Table of surface energy, ionisation energy and minimum direct gap for films with (100) faces

I ran LDA calculations in GPAW for 13 films with (100) faces, and the table gives the surface energy, ionisation energy and minimum direct gap that came out of them.

| crystal | crystal structure | film | surface energy (J/m²) | ionisation energy (eV) | minimum direct gap (eV) |
|---|---|---|---|---|---|
| GaInSb2(100) | Pmn2_1 | 8.8 Å | 0.5 | 5.0 | 1.17 |
| BaCuTeF(100) | P4/nmm | 8.6 Å | 0.5 | 3.5 | 1.46 |
| CO2(100) | P4_12_12 | 8.0 Å | 0.5 | 8.4 | 4.36 |
| Ag2HgSiTe4(100) | I-42m | 12.4 Å | 0.5 | 5.6 | 0.97 |
| Zn3SeS2(100) | Imm2 | 7.6 Å | 0.6 | 6.1 | 2.26 |
| Bi2TeO2(100) | I4/mmm | 7.9 Å | 0.6 | 4.5 | 1.09 |
| Ga2S3(100) | Imm2 | 5.4 Å | 0.7 | 6.3 | 2.03 |
| MgZnF4(100) | Cmmm | 9.7 Å | 0.7 | 9.0 | 4.46 |
| GaCu2BSe4(100) | I-4 | 5.3 Å | 0.9 | 5.6 | 0.90 |
| Al3AsP2(100) | Imm2 | 5.8 Å | 1.1 | 5.7 | 0.50 |
| ZrO2(100) | P4_2/nmc | 7.1 Å | 1.4 | 6.1 | 3.52 |
| HfO2(100) | P4_2/nmc | 7.0 Å | 1.4 | 6.0 | 3.68 |
| InHO2(100) | Pmn2_1 | 8.1 Å | 1.5 | 6.5 | 1.64 |

Of all the crystals here, MgZnF4(100) has the largest minimum direct gap (4.46 eV), while Al3AsP2(100) has the smallest (0.50 eV). A higher ionisation energy usually goes with a larger minimum direct gap here. Al3AsP2(100) and BaCuTeF(100) go against this: with 5.7 eV against 3.5 eV, Al3AsP2(100) has the higher ionisation energy, while its minimum direct gap (0.50 eV) is smaller than that of BaCuTeF(100) (1.46 eV). Of the crystals in the table, 3 contain tellurium. Their mean minimum direct gap is 1.17 eV, while the others average 2.45 eV.